The table lists the maximum gap near the Fermi level, change in volume per atom, substitution energy and distance to the site's neighbours of 9 point defects in crystals that contain lead. All values were calculated with PBEsol in the unnamed code.

| crystal | crystal structure | defect | max. gap near the Fermi level (eV) | change in volume (%) | substitution energy (eV) | mean distance to neighbours (Å) |
|---|---|---|---|---|---|---|
| CaMo2PbO8 | I-4 | Ta-doped, cell of 24 atoms | 2.00 | -3.5 | -0.776 | 1.8704 |
| BaTi2PbO6 | I4mm | F-doped, cell of 40 atoms | 1.99 | -1.7 | -0.356 | 2.1016 |
| ZrTiPb2O6 | Pmm2 | F-doped, cell of 40 atoms | 2.31 | 0.3 | 0.147 | 2.2082 |
| PbTe | rock salt | Cd-doped, cell of 32 atoms | 0.41 | -1.1 | 0.426 | 3.0966 |
| MgPbTeSe | R3m | Al-doped, cell of 28 atoms | 0.38 | -2.1 | 0.783 | 2.9056 |
| Ti3PbO7 | P2_1/m | Sb-doped, cell of 44 atoms | 2.14 | -1.0 | 0.912 | 2.2596 |
| HfPbO3 | Pbam | Sb-doped, cell of 40 atoms | 2.08 | 0.1 | 1.919 | 2.4476 |
| Al2PbO4 | Ama2 | Ga-doped, cell of 42 atoms | 3.88 | 0.5 | 2.850 | 1.8391 |
| PbTiO3 | P4mm | Sr-doped, cell of 40 atoms | 1.91 | 9.2 | 5.404 | 2.3688 |

The distance to the site's neighbours tends to fall as the maximum gap near the Fermi level rises. Some crystals do not follow this. F-doped ZrTiPb2O6 has a larger maximum gap near the Fermi level than Ta-doped CaMo2PbO8, at 2.31 eV against 2.00 eV. Yet its distance to the site's neighbours is larger, at 2.2082 Å against 1.8704 Å. Only neutral defects are considered. Their energies assume exchange of atoms with the pure elements.